The table below lists the densities of states near the Fermi level of 12 crystals of three elements, calculated with rev-vdW-DF2 in VASP 6.6.1. The structures were taken from an earlier relaxation with r2SCAN. The mean atomic mass follows from the chemical formula, so it does not depend on the calculations.

\begin{tabular}{lrr}
\hline
crystal & mean atomic mass (u) & DOS within 0.2 eV of the Fermi level (states/eV per atom) \\
\hline
Co2Sn3Pb (Fmm2) & 113.53 & 0.57 \\
Hf2SiC (Pmmn) & 99.27 & 0.25 \\
TiPtGe2 (Pmc2\_1) & 97.05 & 0.57 \\
IrWO4 (Cmmm) & 73.34 & 0.28 \\
Ge6SnC (P3m1) & 70.81 & 0.06 \\
V2CoSe4 (C2/m) & 68.10 & 0.76 \\
Zr2AsN (P4/mmm) & 67.84 & 0.44 \\
RuWO4 (Cmmm) & 58.15 & 0.50 \\
Nb2SiC (Pmmn) & 56.48 & 0.55 \\
In2BP3 (P3m1) & 55.56 & 0.03 \\
ZrMo3N4 (P-3m1) & 54.39 & 0.39 \\
Sr2AlO4 (I4/mmm) & 38.03 & 1.05 \\
\hline
\end{tabular}

With 1.05 states/eV per atom, the density of states near the Fermi level of Sr2AlO4 is the highest in the table. That of In2BP3, 0.03 states/eV per atom, is the lowest. The values in the table reveal no clear connection between density of states near the Fermi level and mean atomic mass.